Elastic constant C11, density, c-axis thermal expansion coefficient at 300 K and shear modulus in a set of crystals of space group R-3m

The table below lists the elastic constant C11, density, c-axis thermal expansion coefficient at 300 K and shear modulus of 10 crystals of space group R-3m, as calculated with PET-OMAD-S in UPET 0.3.1.

\begin{tabular}{lrrrr}
\hline
crystal & C11 (GPa) & density (g/cm³) & c-axis thermal expansion coefficient at 300 K (×10⁻⁶/K) & shear modulus (GPa) \\
\hline
K4ZnP2 & 31.31 & 2.030 & 15.00 & 8 \\
LuTlTe2 & 51.86 & 8.293 & 9.87 & 17 \\
RbLuSe2 & 66.26 & 6.050 & 18.00 & 25 \\
LuTlS2 & 67.18 & 7.734 & 10.74 & 18 \\
InTlS2 & 87.80 & 6.795 & 37.06 & 24 \\
Ni3Pb2S2 & 90.37 & 8.997 & 56.91 & 24 \\
Sr2NCl & 97.65 & 4.175 & 26.09 & 31 \\
Li3Ga2 & 98.23 & 3.628 & 32.93 & 31 \\
NaTlO2 & 160.02 & 7.960 & 32.75 & 39 \\
ZrTiN2 & 411.94 & 6.582 & 6.87 & 135 \\
\hline
\end{tabular}

As a rule, those crystals whose elastic constant C11 is higher also have a shear modulus that is higher. An exception is InTlS2 compared with RbLuSe2. Its elastic constant C11 is higher: 87.80 GPa versus 66.26 GPa. Its shear modulus is lower: 24 GPa versus 25 GPa. The shear modulus is highest for ZrTiN2, with 135 GPa, and lowest for K4ZnP2, with 8 GPa.